Below are 19 point defects in crystals that contain indium with their defect formation energy and maximum gap near the Fermi level. Each value was calculated in Quantum ESPRESSO 7.5 with PBEsol.

| crystal | crystal structure | defect | defect formation energy (eV) | max. gap near the Fermi level (eV) |
|---|---|---|---|---|
| Al2GaInO6 | R3 | In-on-Al antisite (site 2 of 2), cell of 40 atoms | 4.4 | 3.04 |
| MgAlInO4 | Imma | In vacancy, cell of 27 atoms | 8.2 | 2.70 |
| ScAlIn2O6 | R3 | Al vacancy, cell of 39 atoms | 12.9 | 2.53 |
| Sc2Al2InN5 | R-3m | In vacancy, cell of 39 atoms | 4.3 | 1.57 |
| InAlN2 | I-42d | Al-on-In antisite, cell of 32 atoms | -2.4 | 1.47 |
| AlInAsP | Pmm2 | P-on-As antisite, cell of 32 atoms | -0.2 | 1.03 |
| GaInN2 | P3m1 | N vacancy (next to 1 Ga and 3 In), +1.5% biaxial strain in the (0001) plane, cell of 31 atoms | 1.8 | 0.96 |
| Al2GaInN4 | Pmm2 | Ga vacancy, cell of 31 atoms | 7.4 | 0.96 |
| GaInO3 | P6_3/mmc | Ga interstitial, cell of 31 atoms | 4.1 | 0.91 |
| AlGaIn2N4 | I-4 | In-on-Ga antisite, cell of 32 atoms | 1.4 | 0.88 |
| Cs2InAgCl6 | Fm-3m | In interstitial, cell of 31 atoms | 1.6 | 0.80 |
| Y2ScInN4 | R3m | Sc-on-In antisite, cell of 32 atoms | -4.1 | 0.65 |
| Ga2InN3 | P3m1 | Ga-on-In antisite (site 1 of 2), cell of 36 atoms | -1.5 | 0.60 |
| Al2GaIn3N6 | P3m1 | Ga-on-Al antisite (site 1 of 2), cell of 36 atoms | 1.6 | 0.56 |
| Al5In3N8 | P3m1 | N vacancy (site 1 of 8), cell of 47 atoms | 4.1 | 0.52 |
| GaInP2 | R3m | Ga vacancy, cell of 27 atoms | 3.1 | 0.43 |
| In5SbP4 | I-4 | In vacancy (next to 4 P), cell of 29 atoms | 4.1 | 0.41 |
| InAs | zinc blende | As vacancy, cell of 31 atoms | 2.2 | 0.34 |
| GaInCu2O4 | P-3m1 | Ga vacancy, cell of 31 atoms | 6.4 | 0.28 |

The Al vacancy in ScAlIn2O6 has the highest defect formation energy in the table, 12.9 eV. The Sc-on-In antisite in Y2ScInN4 has the lowest defect formation energy, -4.1 eV. Knowing the defect formation energy of a crystal here does not help predict its maximum gap near the Fermi level. The 5 crystals that contain oxygen have a mean defect formation energy of 7.2 eV. The others have a mean of 1.7 eV. The defects are neutral. Their energies are for atoms exchanged with the pure elements.